Here are calculated values for 12 elemental crystals, covering product of resistivity and mean free path, mean nearest-neighbour distance and Drude plasma energy, obtained with revPBE using SIESTA.

| crystal | resistivity × mean free path (×10⁻¹⁶ Ω m²) | mean nearest-neighbour distance (Å) | Drude plasma energy (eV) |
|---|---|---|---|
| Hf (hcp) | 14.0 | 3.150 | 4.1 |
| Na (bcc) | 14.6 | 3.682 | 6.0 |
| Li (fcc) | 9.5 | 3.080 | 6.6 |
| Li (bcc) | 9.6 | 3.001 | 6.7 |
| W (bcc) | 9.0 | 2.771 | 7.3 |
| Mo (bcc) | 6.2 | 2.748 | 8.4 |
| Ta (bcc) | 4.3 | 2.885 | 8.6 |
| Nb (bcc) | 4.0 | 2.879 | 8.9 |
| Zn (hcp) | 8.8 | 2.711 | 9.0 |
| Rh (fcc) | 3.3 | 2.723 | 9.7 |
| Ir (fcc) | 3.7 | 2.746 | 10.4 |
| Al (fcc) | 5.2 | 2.850 | 12.3 |

The mean nearest-neighbour distance spans from 2.711 Å for Zn up to 3.682 Å for Na. There is a general tendency for the mean nearest-neighbour distance to be smaller where the Drude plasma energy is higher, with some exceptions.

One pair that goes against the trend is Al and Zn. The Drude plasma energy is 12.3 eV for Al and 9.0 eV for Zn, while the mean nearest-neighbour distance is 2.850 Å and 2.711 Å, so the mean nearest-neighbour distance of Al is larger despite its higher Drude plasma energy. Ta versus W breaks the pattern too. Although Ta is the one with the higher Drude plasma energy (8.6 eV, where W has 7.3 eV), its mean nearest-neighbour distance is larger, with 2.885 Å for Ta compared with 2.771 Å for W.